## Lattice parameter a and bulk modulus of crystals of space group Pnnm

This entry holds the lattice parameter a and bulk modulus of 8 crystals of space group Pnnm, as calculated with SevenNet-0 in SevenNet.

```
crystal    a (Å)  bulk modulus (GPa)
CoB4        4.59                 209
NiCuSn2     5.10                  89
AlGaCu2O4   5.11                 163
CoCuSn2     5.15                  96
CuPdSn2     5.30                  98
Ca3In2P4    6.48                  53
Ca3In2Sb4   6.84                  31
Ca3In2Bi4   6.86                  31
```

- Although NiCuSn2 and AlGaCu2O4 share nearly the same lattice parameter a (5.10 Å, 5.11 Å), they differ clearly in bulk modulus (89 GPa, 163 GPa).
- On the whole, the bulk modulus falls as the lattice parameter a rises: where the lattice parameter a is larger, the bulk modulus is mostly lower.
- Compare CuPdSn2 and NiCuSn2: lattice parameter a 5.30 Å and 5.10 Å, bulk modulus 98 GPa and 89 GPa. Here the crystal with the larger lattice parameter a has the higher bulk modulus, against the trend.